The values below are calculated, not measured. They give the volume per atom, formation energy and density of 9 crystals of three elements, from SevenNet-0+D3(BJ) runs in SevenNet. Note one point about the mean atomic mass. It is taken from the formula, not calculated.

| crystal | structure | mean atomic mass (u) | volume per atom (Å³) | formation energy (eV/atom) | density (g/cm³) |
|---|---|---|---|---|---|
| LaAlO3 | P3m1 | 42.8 | 12.9 | -2.8869 | 5.51 |
| NaTaO2 | P6_3/mmc | 59.0 | 10.8 | -2.3175 | 9.06 |
| NaTlF2 | R-3m | 66.3 | 16.4 | -2.2125 | 6.71 |
| GaPO4 | P3_121 | 27.4 | 13.0 | -2.1850 | 3.52 |
| BiClO | P4/nmm | 86.8 | 18.6 | -1.4542 | 7.77 |
| Zn2CdO3 | Cmc2_1 | 48.5 | 13.5 | -1.3368 | 5.98 |
| ScGaN2 | P3m1 | 35.7 | 12.9 | -1.1266 | 4.57 |
| GaAlN2 | P-4m2 | 31.2 | 10.9 | -1.0821 | 4.73 |
| ZnIn2Se4 | Aem2 | 87.3 | 26.8 | -0.5765 | 5.41 |

The table shows a trend. When the mean atomic mass is higher, the density is mostly higher too. Compare ZnIn2Se4 and NaTaO2: mean atomic mass 87.3 u and 59.0 u, density 5.41 g/cm³ and 9.06 g/cm³. Here the crystal with the higher mean atomic mass has the lower density, against the trend. Compared with NaTaO2, the crystal ZnIn2Se4 has heavier atoms. It is still less dense. The whole reason lies in the volume per atom, which is 26.8 Å³ for ZnIn2Se4 and only 10.8 Å³ for NaTaO2. Density is the mean atomic mass divided by that volume. BiClO and ZnIn2Se4 are close in mean atomic mass, with 86.8 u and 87.3 u. In density they are far apart, at 7.77 g/cm³ and 5.41 g/cm³.